Table of transverse speed of sound and elastic constant C12 for crystals of space group P3m1

Below are 13 crystals of space group P3m1 with their transverse speed of sound and elastic constant C12. All values were calculated with SevenNet-0 using SevenNet 0.13.0.

```
crystal     transverse speed of sound (km/s)  C12 (GPa)
In2SbP                                  1.49      29.17
Sn2PbTe2Se                              1.36      31.41
AlIn2SbAs2                              1.81      33.80
HgCdSe2                                 1.28      38.46
Hg2SeS                                  1.19      39.47
Cd6SeS5                                 1.60      42.81
Zn7HgTe2S6                              1.98      48.67
Zn3BeS4                                 2.96      54.70
AlCuAg                                  1.69      93.65
Sc3Al2InN6                              3.67     107.23
Al3NiPt                                 2.27     114.33
HfWC                                    2.29     174.78
HfTa2CN2                                2.40     240.40
```

On the whole, a higher transverse speed of sound goes along with a higher elastic constant C12 in this table. Compare In2SbP with Hg2SeS. Although the transverse speed of sound of In2SbP is higher (1.49 km/s against 1.19 km/s), its elastic constant C12 is lower, at 29.17 GPa against 39.47 GPa. Sc3Al2InN6 comes out on top for transverse speed of sound with 3.67 km/s, while Hg2SeS sits at the bottom with 1.19 km/s. The 4 crystals that contain selenium have a mean transverse speed of sound of 1.36 km/s, the others one of 2.28 km/s.